The values of band gap and volume per atom shown here for 13 crystals of space group I4mm that contain oxygen come from PBEsol calculations carried out in SIESTA 5.4.2.

| crystal | band gap (eV) | volume per atom (Å³) |
|---|---|---|
| La4Sn3PbO4 | 0.00 | 23.1 |
| CaCuSnO4 | 0.00 | 11.8 |
| VWO5 | 0.00 | 16.5 |
| NbWO5 | 0.00 | 18.4 |
| SrLaCuO4 | 0.00 | 13.0 |
| WMoO5 | 0.00 | 17.6 |
| CaCuPbO4 | 0.00 | 12.1 |
| ZrMoO5 | 0.71 | 19.5 |
| RbKNb2O6 | 1.39 | 13.1 |
| HfTiSn2O6 | 1.48 | 13.1 |
| WSiO5 | 1.53 | 14.9 |
| BaLaInO4 | 2.94 | 15.9 |
| SrLaAlO4 | 3.03 | 12.6 |

Set against each other, the band gap and the volume per atom of these crystals show no clear connection.